The table lists the density of states near the Fermi level and formation energy of 13 crystals that contain ruthenium. All values were calculated with r2SCAN in the unnamed code.

```
crystal,DOS within 0.2 eV of the Fermi level (states/eV per atom),formation energy (eV/atom)
NiRuSi2 (P4mm),0.4,-0.472
TaRhRu2 (P4/mmm),0.9,-0.355
Ga3RuC4 (Immm),0.2,0.743
ThRu3Si2 (P6/mmm),0.5,-0.776
Pd2Ru3Si3Ge2 (Cmmm),0.3,-0.274
SrRuO3 (cubic perovskite),0.2,-2.029
CoNiRuSi6 (P3m1),0.3,-0.365
CoNiRuGe6 (P3m1),0.4,-0.050
Al2NiRu (P4/mmm),0.3,-0.744
Rh2Ru (Immm),0.9,0.010
VRuN (I-4m2),0.8,-0.400
Al2Cu3Ru3 (R-3m),0.7,-0.117
IrRuSi4 (P4/mmm),0.5,-0.375
```

The highest formation energy in the table is that of Ga3RuC4. The lowest is that of SrRuO3. The density of states near the Fermi level and the formation energy show no clear relation in this table.